The table below lists the elastic constant C11, elastic constant C13 and minimum direct gap of 14 crystals of space group R-3m that contain fluorine, and every value in it was calculated with PBEsol in VASP 6.6.1.

```
crystal  C11 (GPa)  C13 (GPa)  minimum direct gap (eV)
KClF2           25       18.8                    3.498
KAuF6           27        8.8                    2.160
CsNaF2          47       21.3                    5.616
LiHF2           73       31.2                    8.325
BaHgF4          82       65.9                    2.379
CsYF4           88       32.1                    7.151
BaSnF6          90       28.8                    4.921
BaCdF4          90       66.2                    4.261
BaTiF6          99       29.6                    4.588
RbYF4           99       31.2                    7.162
KYF4           110       29.6                    7.224
NaInF4         118       36.6                    4.311
NaYF4          132       26.0                    6.779
InOF           238      137.3                    1.788
```

Reading down the column, we find that the minimum direct gap is largest for LiHF2, at 8.325 eV, and smallest for InOF, at 1.788 eV. Knowing the elastic constant C13 of a crystal in this table does not tell us much about its minimum direct gap, since the two show no clear relation here. If we separate the crystals that contain yttrium from the others, we find a mean minimum direct gap of 7.079 eV for these 4 and 4.185 eV for the remaining ones. The series NaYF4 6.779 eV, KYF4 7.224 eV, RbYF4 7.162 eV, CsYF4 7.151 eV, in which a single element moves down its group, shows a minimum direct gap that changes without a consistent direction.